Calculated volume per atom and density of crystals that contain germanium

Using MACE-MPA-0 as implemented in MACE, we computed the volume per atom and density of 12 crystals that contain germanium. The table below summarizes these values. No calculation is needed for the mean atomic mass, which follows from the formula of each crystal.

```
crystal             volume per atom (Å³)  mean atomic mass (u)  density (g/cm³)
PtGe (Pnma)                       16.775                 133.9            13.25
Ir2SiGe (P2_1/m)                  15.137                 121.3            13.30
NiPd2IrGe2 (P-4m2)                14.961                 101.5            11.27
Ru4Ge3Sn (R3)                     15.361                  92.6            10.01
Ni3IrGe4 (P2_1/m)                 14.369                  82.4             9.52
FeNiGe (P6_3/mmc)                 12.244                  62.4             8.46
Ni4SiGe3 (I4mm)                   12.805                  60.1             7.79
Ta2GeSnO8 (I-4)                   11.472                  56.8             8.22
V2Mo2Si5Ge3 (Amm2)                13.775                  54.3             6.55
FeSiGe (Fmmm)                     13.404                  52.2             6.46
Si11GeSn2C2 (Cm)                  19.074                  40.2             3.50
Mg2ZrGeN4 (Cm)                    15.562                  33.6             3.58
```

Within this table, the mean atomic mass and the volume per atom show no clear relation to each other. Of all the entries, Si11GeSn2C2 reaches the largest volume per atom, 19.074 Å³, whereas Ta2GeSnO8 shows the smallest, 11.472 Å³.